We calculated the effective electron mass and band gap of 11 crystals with the cubic perovskite structure with WC in FLEUR MaX-R8.1. The results are collected in the table below. All structures had first been relaxed with PBE. The properties were then calculated with another method. The mean atomic mass in the table is not a result of the calculations. It follows directly from the chemical formula.

```json
[
  {"crystal": "SiPbO3", "electron mass (mₑ)": 0.285, "band gap (eV)": 1.287, "mean atomic mass (u)": 56.7},
  {"crystal": "RbPbBr3", "electron mass (mₑ)": 0.213, "band gap (eV)": 1.655, "mean atomic mass (u)": 106.5},
  {"crystal": "BaTiO3", "electron mass (mₑ)": 0.595, "band gap (eV)": 1.723, "mean atomic mass (u)": 46.6},
  {"crystal": "SrTiO3", "electron mass (mₑ)": 0.582, "band gap (eV)": 1.782, "mean atomic mass (u)": 36.7},
  {"crystal": "CaTiO3", "electron mass (mₑ)": 0.531, "band gap (eV)": 1.830, "mean atomic mass (u)": 27.2},
  {"crystal": "MgAgF3", "electron mass (mₑ)": 0.439, "band gap (eV)": 1.914, "mean atomic mass (u)": 37.8},
  {"crystal": "TiGeO3", "electron mass (mₑ)": 0.277, "band gap (eV)": 1.929, "mean atomic mass (u)": 33.7},
  {"crystal": "YAlO3", "electron mass (mₑ)": 0.457, "band gap (eV)": 2.791, "mean atomic mass (u)": 32.8},
  {"crystal": "LaAlO3", "electron mass (mₑ)": 0.561, "band gap (eV)": 3.389, "mean atomic mass (u)": 42.8},
  {"crystal": "SrHfO3", "electron mass (mₑ)": 0.473, "band gap (eV)": 3.687, "mean atomic mass (u)": 62.8},
  {"crystal": "RbMgF3", "electron mass (mₑ)": 0.469, "band gap (eV)": 6.817, "mean atomic mass (u)": 33.4}
]
```

The effective electron mass is largest for BaTiO3, at 0.595 mₑ, and smallest for RbPbBr3, at 0.213 mₑ. In this table, the mean atomic mass and the effective electron mass show no clear relation. The mean atomic mass of TiGeO3 is 33.7 u and that of RbMgF3 is 33.4 u, almost the same. Their effective electron masses, 0.277 mₑ and 0.469 mₑ, differ clearly. The series CaTiO3 0.531 mₑ, SrTiO3 0.582 mₑ, BaTiO3 0.595 mₑ differs in one element only, which moves down a group of the periodic table. Along the series the effective electron mass increases at every step.